## Calculated minimum optical phonon frequency, maximum zone-centre phonon frequency without LO shift and mean nearest-neighbour distance of crystals of space group P3m1 that contain oxygen

The following table presents calculated values of the minimum optical phonon frequency, maximum zone-centre phonon frequency without LO shift and mean nearest-neighbour distance for 11 crystals of space group P3m1 that contain oxygen. The calculations were performed in VASP with rev-vdW-DF2.

```
crystal  min. optical phonon at Γ (cm⁻¹)  max. phonon at Γ, no LO shift (cm⁻¹)  mean nearest-neighbour distance (Å)
SrSnCO                             80.74                                 501.9                               2.2087
PtTeO                             102.18                                 293.4                               2.4267
TiSO                              217.75                                 476.6                               2.1320
BaSnCO                             63.29                                 474.1                               2.2441
GePbCO                             33.56                                 661.4                               2.0638
B2CO                              276.45                                1340.0                               1.5709
AlBCO                             135.55                                 990.2                               1.7107
PtSO                              352.87                                 433.3                               2.2217
SnSO                              226.93                                 379.5                               2.3103
ZrSO                              205.27                                 411.6                               2.2736
IrSO                              291.58                                 403.4                               2.1958
```

On the whole, the maximum zone-centre phonon frequency without LO shift is lower where the mean nearest-neighbour distance is larger. Compared with IrSO, BaSnCO has the larger mean nearest-neighbour distance (2.2441 Å against 2.1958 Å) and nevertheless the higher maximum zone-centre phonon frequency without LO shift (474.1 cm⁻¹ against 403.4 cm⁻¹), contrary to the tendency. Of the crystals in the table, PtTeO has the largest mean nearest-neighbour distance (2.4267 Å) and B2CO the smallest (1.5709 Å).